## Films that contain calcium: mean nearest-neighbour distance and band gap

We calculated the mean nearest-neighbour distance and band gap of 9 films that contain calcium with r2SCAN+D3(BJ)-ATM. The calculations used the unnamed code. The table gives the results.

```
crystal	crystal structure	film	mean nearest-neighbour distance (Å)	band gap (eV)
Sr3Ca3Ti6Se4O14(100)	–	8 Å, Se at the surface	2.086	1.18
Sr3Ca3Ti6S4O14(100)	–	8 Å, S at the surface	2.068	1.63
CaSO4(100)	Cmcm	10.5 Å	1.621	6.45
KCaCO3F(11-20)	P-6m2	10.3 Å	1.762	4.72
SrCa4O5(010)	C2/m	6.8 Å	2.245	2.60
Ca2Ge3O8(110)	C2/m	5.1 Å	1.838	3.81
Ca2NCl(11-20)	R-3m	9.0 Å	2.432	1.42
SrCaTi2O6(100)	–	8 Å, O at the surface	1.989	2.86
SrCaZn4P4(010)	C2/m	4.0 Å	2.451	1.93
```

The largest mean nearest-neighbour distance in the table belongs to SrCaZn4P4(010) (2.451 Å). The smallest mean nearest-neighbour distance belongs to CaSO4(100) (1.621 Å). A trend links the two properties. When the band gap is larger, the mean nearest-neighbour distance is usually smaller. An exception is SrCaZn4P4(010). Its band gap of 1.93 eV is larger than the 1.18 eV of Sr3Ca3Ti6Se4O14(100). Its mean nearest-neighbour distance of 2.451 Å is larger than the 2.086 Å of Sr3Ca3Ti6Se4O14(100).